We calculated the lattice parameter c and volume per atom of 6 crystals of space group P4/mbm with SOGGA, using VASP. The values are collected below.

```
crystal,c (Å),volume per atom (Å³)
Hf3Si2,3.591,17.449
Ti3Si2,3.348,14.725
Ta3B2,3.264,12.347
Nb3B2,3.258,12.334
Mo3B2,3.118,11.137
V3B2,2.979,9.587
```

At the two ends of the volume per atom range are Hf3Si2, with 17.449 Å³, and V3B2, with 9.587 Å³. Ranking the crystals by volume per atom gives the same sequence as ranking them by lattice parameter c. Replacing the element by the next one down its group raises the volume per atom every time: V3B2 9.587 Å³, Nb3B2 12.334 Å³, Ta3B2 12.347 Å³.